## Films with (100) faces that contain nitrogen: surface energy, density of states near the Fermi level and mean nearest-neighbour distance

The surface energy, density of states near the Fermi level and mean nearest-neighbour distance listed here for 12 films with (100) faces that contain nitrogen are calculated values (r2SCAN, VASP 6.6.1).

```
crystal          crystal structure    film  surface energy (J/m²)  DOS within 0.2 eV of the Fermi level (states/eV per atom)  mean nearest-neighbour distance (Å)
Au4IN(100)                   I-4m2  14.4 Å                  0.466                                                      0.105                               2.2048
CaN2(100)                   I4/mmm   3.5 Å                  0.705                                                      0.474                               1.6225
Ti5VN6(100)                   C2/m   6.3 Å                  1.331                                                      0.422                               2.0436
Hf6CN5(100)                   C2/m   6.8 Å                  1.552                                                      0.257                               2.1989
ZrHf5N6(100)                  C2/m   6.8 Å                  1.657                                                      0.306                               2.1984
Ti2VMoN2(100)                 Imm2   6.0 Å                  2.038                                                      0.940                               1.9745
WMoN(100)                    I-4m2   6.3 Å                  2.077                                                      0.506                               2.0899
ZrTiN(100)                  Pmn2_1   6.3 Å                  2.372                                                      0.919                               2.0370
Zr2HfTi3N6(100)               C2/m   9.3 Å                  2.620                                                      0.435                               2.0945
Ta2W2CN3(100)                 Imm2   7.3 Å                  3.121                                                      0.441                               2.1224
ZrHf3Ti2N6(100)               C2/m   4.7 Å                  3.126                                                      0.596                               2.1395
Ti3CN2(100)                   C2/m   4.5 Å                  3.664                                                      0.401                               2.0696
```

The density of states near the Fermi level is highest for Ti2VMoN2(100) (0.940 states/eV per atom) and lowest for Au4IN(100) (0.105 states/eV per atom). Crystals with a higher density of states near the Fermi level tend to have a smaller mean nearest-neighbour distance.

Not every pair fits. Although the density of states near the Fermi level of ZrHf3Ti2N6(100) is higher than that of Ti5VN6(100) (0.596 states/eV per atom, 0.422 states/eV per atom), its mean nearest-neighbour distance, 2.1395 Å, is larger than the 2.0436 Å of Ti5VN6(100). Crystals that contain titanium (6 in the table) average 0.619 states/eV per atom in density of states near the Fermi level, while the others average 0.348 states/eV per atom.